For 8 crystals of space group P4/nmm that contain phosphorus, the density, formation energy and mean nearest-neighbour distance were calculated with PET-OMat-S, using UPET 0.3.1. The values are collected below.

```
crystal	density (g/cm³)	formation energy (eV/atom)	mean nearest-neighbour distance (Å)
SmPTe	6.841	-1.069	2.995
SrMnP2	4.457	-0.720	2.572
CeIr2P2	11.727	-1.055	2.533
ZrCuSiP	5.814	-0.730	2.525
NaMnP	3.604	-0.478	2.510
CuAuP	9.974	0.227	2.375
VMnP	6.193	-0.707	2.370
BeAgP	5.618	-0.059	2.349
```

The highest formation energy in the set belongs to CuAuP at 0.227 eV/atom, the lowest to SmPTe at −1.069 eV/atom. In most cases a crystal whose mean nearest-neighbour distance is larger than another's has a formation energy that is lower. SrMnP2 and CeIr2P2 go the other way. Although the mean nearest-neighbour distance of SrMnP2 is larger (2.572 Å versus 2.533 Å), its formation energy of −0.720 eV/atom is higher than the −1.055 eV/atom found for CeIr2P2.